This table gives the change in volume per atom and distance to the site's neighbours of 12 nitrogen-doped crystals, as obtained from SevenNet-0 calculations carried out in SevenNet.

| crystal | crystal structure | defect | change in volume (%) | mean distance to neighbours (Å) |
|---|---|---|---|---|
| RbLaO2 | R-3m | N-doped, cell of 28 atoms | 0.5 | 2.49 |
| BiSeO | I4/mmm | N-doped, cell of 30 atoms | 0.5 | 2.32 |
| Zr3TiO8 | I-42m | N-doped, cell of 24 atoms | 1.4 | 2.20 |
| Mg3ZnO4 | R-3m | N-doped, cell of 32 atoms | 0.2 | 2.11 |
| NiSbO3 | R3 | N-doped, cell of 40 atoms | 0.0 | 2.08 |
| Ga3InCd2O8 | R-3m | N-doped, cell of 28 atoms | 0.7 | 2.07 |
| Al4SbAs2P | P-42m | N-doped, cell of 64 atoms | −1.9 | 1.99 |
| ZrGeO4 | F222 | N-doped, +1.5% biaxial strain in the (110) plane, cell of 30 atoms | 0.3 | 1.98 |
| RhO2 | P4_2/mnm | N-doped, cell of 24 atoms | 0.4 | 1.93 |
| Ba2TiSnO6 | Pmm2 | N-doped, cell of 40 atoms | 0.1 | 1.80 |
| ScInSiGeO7 | P1 | N-doped, cell of 33 atoms | 0.8 | 1.78 |
| LiO | P6_3/mmc | N-doped, cell of 32 atoms | 0.3 | 1.38 |

For these crystals, the change in volume per atom and the distance to the site's neighbours appear to vary independently of each other. The change in volume per atom is largest for N-doped Zr3TiO8 (1.4 %) and smallest for N-doped Al4SbAs2P (−1.9 %).